## Computed band gaps of crystals that contain aluminium

The values below were calculated, not measured. They cover band gaps for 9 crystals that contain aluminium and were obtained with HSE06 in PySCF. Before these calculations, the structures had been relaxed with PBEsol. Unlike the other columns, the mean atomic mass followed directly from the formula.

\begin{tabular}{lrrr}
\hline
crystal & structure & mean atomic mass (u) & band gap (eV) \\
\hline
AlN & NiAs type & 20 & 6.222 \\
GaAlP2 & P3m1 & 40 & 2.275 \\
Al4As3P & Amm2 & 45 & 2.061 \\
AlIn3N4 & P3m1 & 53 & 1.167 \\
AlIn3P4 & P3m1 & 62 & 1.827 \\
Al4Sb3P & P-43m & 63 & 1.451 \\
Al2GaBSb4 & Pmm2 & 78 & 0.780 \\
AlIn3As4 & P3m1 & 84 & 0.691 \\
AlIn3Sb4 & P3m1 & 107 & 0.592 \\
\hline
\end{tabular}

The band gap ranged from 0.592 eV for AlIn3Sb4 to 6.222 eV for AlN. In most pairs of crystals, the one with the larger band gap had the lower mean atomic mass. AlIn3P4 and AlIn3N4 did not fit the tendency. AlIn3P4 had the larger band gap, 1.827 eV against 1.167 eV, and still the higher mean atomic mass, 62 u against 53 u. The 4 crystals that contain indium had a mean band gap of 1.069 eV, the others one of 2.558 eV.